## Computed minimum direct gaps, crystals of three elements

Scope: 6 crystals of three elements. Quantities: minimum direct gaps. Method: HISS, run in the unnamed code. Structural relaxation was done separately, with PBEsol, prior to these calculations. The mean atomic mass is given for reference. It comes from the formula, not from the calculations.

```
crystal	structure	minimum direct gap (eV)	mean atomic mass (u)
PdSnS	Pca2_1	0.596	86
AlInS2	C2/c	1.211	51
GaInN2	P-3m1	2.546	53
Ag6TeO6	R-3	2.566	67
ScInN2	P-3m1	2.754	47
InAlN2	P-3m1	3.294	42
```

- The minimum direct gap and the mean atomic mass tend to move in opposite directions. Where the minimum direct gap is larger, the mean atomic mass is mostly lower.
- One exception is Ag6TeO6 against AlInS2: Ag6TeO6 has the larger minimum direct gap (2.566 eV against 1.211 eV), yet its mean atomic mass is higher (67 u against 51 u).
- The extremes of minimum direct gap are 3.294 eV for InAlN2 and 0.596 eV for PdSnS.